The table below holds the static permittivity, electronic permittivity and formation energy of 17 crystals of space group I-42d. All values were calculated with PBEsol in the unnamed plane-wave code.

| crystal | static relative permittivity | electronic relative permittivity | formation energy (eV/atom) |
|---|---|---|---|
| Ga2SiS | 15.7 | 12.1 | −0.2706 |
| CuBSe2 | 10.8 | 10.0 | −0.1314 |
| CuBS2 | 9.7 | 8.7 | −0.4290 |
| Zr2HfN4 | 17.2 | 7.1 | −1.4402 |
| LiAlTe2 | 8.4 | 6.3 | −0.6681 |
| AlAgS2 | 8.3 | 6.1 | −0.7683 |
| NaAlTe2 | 9.1 | 5.9 | −0.6290 |
| SnS2 | 10.1 | 5.9 | −0.3258 |
| Ge2SiN4 | 11.1 | 5.4 | −0.4545 |
| LiInS2 | 8.1 | 5.1 | −0.9557 |
| LiAlSe2 | 7.5 | 5.1 | −1.0596 |
| LiGaS2 | 7.8 | 5.0 | −1.0515 |
| BeCN2 | 7.2 | 4.8 | −0.5436 |
| NaGaS2 | 8.6 | 4.7 | −0.9743 |
| Mg2SeS | 7.0 | 4.5 | −1.3139 |
| LiYS2 | 7.4 | 4.5 | −1.6576 |
| LiAlS2 | 6.9 | 4.4 | −1.2925 |

In the table, the highest formation energy belongs to CuBSe2 (−0.1314 eV/atom) and the lowest formation energy to LiYS2 (−1.6576 eV/atom). On the whole, the electronic permittivity rises with the formation energy, though not in every case. An exception is BeCN2: its formation energy is higher than that of Zr2HfN4 (−0.5436 eV/atom against −1.4402 eV/atom), yet its electronic permittivity is lower (4.8 against 7.1). The 6 crystals that contain lithium have a mean formation energy of −1.1142 eV/atom, the others one of −0.6619 eV/atom.